### Films that contain arsenic: calculated electron affinity and minimum direct gap

This entry collects electron affinity and minimum direct gap for 9 films that contain arsenic. The values come from r2SCAN+rVV10 calculations carried out in the unnamed code. The crystal structures were relaxed beforehand with PBEsol.

\begin{tabular}{lrrrr}
\hline
crystal & crystal structure & film & electron affinity (eV) & minimum direct gap (eV) \\
\hline
GaIn3AsN3(11-20) & P3m1 & 7.1 Å & 4.6 & 0.330 \\
AlInAsP(11-20) & R3m & 16.3 Å & 4.1 & 1.538 \\
AlGa4SbAs4(010) & Cm & 8.1 Å & 4.0 & 1.158 \\
Ga5Sb3AsP(100) & – & 8 Å, P at the surface & 4.0 & 1.016 \\
Ga5Sb3As2(100) & – & 8 Å, As at the surface & 4.0 & 0.956 \\
Ga5Sb3AsN(100) & – & 8 Å, N at the surface & 3.9 & 1.024 \\
Mg2As2O7(110) & C2/m & 10.2 Å & 3.9 & 4.174 \\
In3AsPN(11-20) & P3m1 & 4.0 Å & 3.8 & 1.892 \\
AlIn4As2P3(11-20) & R3m & 4.2 Å & 3.6 & 2.231 \\
\hline
\end{tabular}

On the whole, the minimum direct gap tends to be smaller where the electron affinity is larger. AlInAsP(11-20) does not follow this pattern: its electron affinity is larger than that of Ga5Sb3AsP(100) (4.1 eV against 4.0 eV), yet its minimum direct gap is larger (1.538 eV against 1.016 eV). The electron affinity is largest for GaIn3AsN3(11-20), at 4.6 eV, and smallest for AlIn4As2P3(11-20), at 3.6 eV. The 5 crystals that contain gallium have a mean electron affinity of 4.1 eV. For the remainder the mean is 3.8 eV.